Here are the distance to the site's neighbours and change in volume per atom for 12 point defects in crystals that contain nitrogen. All values were calculated with GFN1-xTB, using tblite 0.8.0.

```
crystal  crystal structure                                        defect  mean distance to neighbours (Å)  change in volume (%)
Ti6CN5                P2/m                                       16.7% V                             2.14                -6.115
HfTi4N5               R-3m                                          5% O                             2.17                 0.227
V3CN2                P-3m1                     B-doped, cell of 24 atoms                             2.09                 0.287
VN               NiAs type                                       5.56% O                             2.03                 0.595
Ti4C3N               Pm-3m                    Zr-doped, cell of 32 atoms                             2.22                 0.659
B2AsN                 C2/m  25% O, +3% biaxial strain in the (010) plane                             1.58                 0.874
AlB5N6                  R3                     O-doped, cell of 48 atoms                             1.60                 1.051
Ti2N              I4_1/amd                     F-doped, cell of 30 atoms                             2.20                 1.146
Si3N4               P6_3/m                                       12.5% C                             1.89                 2.199
Ti5C2N3             I4/mmm                                        20% Hf                             2.18                 3.262
V2CN                P4/mmm                     P-doped, cell of 32 atoms                             2.22                 3.385
B2PN                    Cm                     O-doped, cell of 24 atoms                             1.95                 3.793
```

I don't see a clear connection between the distance to the site's neighbours and the change in volume per atom in these results.